## How sheets that contain chromium compare in ionisation energy, maximum atomic spin moment and mean nearest-neighbour distance

Using CP2K and LDA, we calculated the ionisation energy, maximum atomic spin moment and mean nearest-neighbour distance for 9 sheets that contain chromium, and the table shows the results.

```
crystal,form,ionisation energy (eV),max. spin moment of an atom (μB),mean nearest-neighbour distance (Å)
CrBrO,2 layers,5.201,3.0,2.1047
CrCl3,single layer,6.478,3.1,2.2991
CrSBr,2 layers,5.716,3.1,2.3814
CrGaS2Br2,single layer,5.859,3.1,2.4123
CrBr3,2 layers,6.213,3.2,2.4623
CrSiTe3,single layer,5.189,3.4,2.5034
CrGeTe3,2 layers,5.208,3.4,2.5649
CrI3,single layer,5.772,3.3,2.6786
CrSnTe3,single layer,5.159,3.4,2.7194
```

Look down the table and a trend appears: crystals whose mean nearest-neighbour distance is larger usually have a maximum atomic spin moment that is larger. The trend does not hold for CrI3 and CrSiTe3. With 2.6786 Å against 2.5034 Å, CrI3 is the one whose mean nearest-neighbour distance is larger, but its maximum atomic spin moment is smaller (3.3 μB against 3.4 μB). CrSnTe3 has the largest mean nearest-neighbour distance in the table, at 2.7194 Å, and CrBrO the smallest, at 2.1047 Å.